The table below lists the maximum shift of a host atom and outward shift of the neighbours of 6 point defects in crystals that contain oxygen, all calculated with MACE-MPA-0 in MACE 0.3.16.

\begin{tabular}{lrrrr}
\hline
crystal & crystal structure & defect & max. shift of a host atom (Å) & mean outward shift of neighbours (Å) \\
\hline
Ir2RuWO8 & Pmmm & Ir vacancy (site 2 of 2), cell of 23 atoms & 0.28 & 0.2 \\
IrO2 & P4\_2/mnm & Ir vacancy, cell of 23 atoms & 0.15 & 0.1 \\
Zr3HfO8 & P-4m2 & Zr vacancy (site 1 of 2), cell of 47 atoms & 0.43 & 0.4 \\
Sr2ZrTiO6 & I4/m & Zr-on-Ti antisite, cell of 40 atoms & 0.16 & 0.1 \\
MgO & I4/mmm & O vacancy, −1.2\% biaxial strain in the (001) plane, cell of 31 atoms & 0.01 & 0.0 \\
Al2SiO5 & P-1 & Si vacancy (site 1 of 2), cell of 31 atoms & 0.35 & 0.2 \\
\hline
\end{tabular}

Among these crystals, the Zr vacancy in Zr3HfO8 has the largest outward shift of the neighbours, at 0.4 Å, while the O vacancy in MgO has the smallest, at 0.0 Å. A larger outward shift of the neighbours generally goes along with a larger maximum shift of a host atom in this set.